For 10 crystals of space group Fm-3m, lattice parameter a, Young's modulus and Debye temperature were calculated with MACE-MPA-0+D3(BJ) in MACE 0.3.16, and the table gives the results.

```
crystal	a (Å)	Young's modulus (GPa)	elastic Debye temperature (K)
Cs2PtI6	11.45	15	99.21
HfTiPb2O6	8.08	189	392.13
Ba2SnPbO6	8.48	180	408.35
Sr2LuFeO6	8.04	173	458.31
Ca6SiGeO2	9.43	113	474.72
LiLaSn2O6	8.07	217	525.85
SrCaSn2O6	8.13	221	546.74
Sr2ScNbO6	8.14	225	587.19
BaCaTi2O6	7.88	280	678.51
SrMgTi2O6	7.74	251	696.81
```

Broadly, Debye temperature rises with Young's modulus. HfTiPb2O6 and Ca6SiGeO2 go against this tendency. The Young's modulus of HfTiPb2O6 is 189 GPa and that of Ca6SiGeO2 is 113 GPa, but the Debye temperature of HfTiPb2O6, 392.13 K, is lower than that of Ca6SiGeO2, 474.72 K. The Young's modulus is highest for BaCaTi2O6 and lowest for Cs2PtI6. For the 3 crystals that contain titanium, the Young's modulus averages 240 GPa. The remaining crystals average 163 GPa.